Calculated density of states near the Fermi level and work function of films with (111) faces

For 9 films with (111) faces, the table shows density of states near the Fermi level and work function. These are results of RPBE calculations run in SIESTA. Relaxation of the structures was done first, with PBEsol.

| crystal | crystal structure | film | DOS within 0.2 eV of the Fermi level (states/eV per atom) | work function (eV) |
|---|---|---|---|---|
| TiZn3(111) | Cu3Au type | 8.9 Å | 0.835 | 3.22 |
| Ru3Sb(111) | Cu3Au type | 6.8 Å | 1.600 | 4.10 |
| GaNi6Ge(111) | – | 8 Å, Ge at the surface | 1.002 | 4.34 |
| NiSi2(111) | fluorite | 18.7 Å | 0.306 | 4.37 |
| GaNi3(111) | – | 8 Å, Ga at the surface | 0.951 | 4.41 |
| GaNi6Si(111) | – | 8 Å, Si at the surface | 0.997 | 4.43 |
| AlGaNi6(111) | – | 8 Å, Al at the surface | 0.956 | 4.46 |
| Ni3Si(111) | Cu3Au type | 6.0 Å | 1.028 | 4.64 |
| CoSi2(111) | fluorite | 9.2 Å | 0.697 | 5.00 |

The work function and the density of states near the Fermi level appear unrelated across this table. Taking the 4 crystals that contain silicon, the work function averages 4.61 eV, against 4.11 eV for the remainder.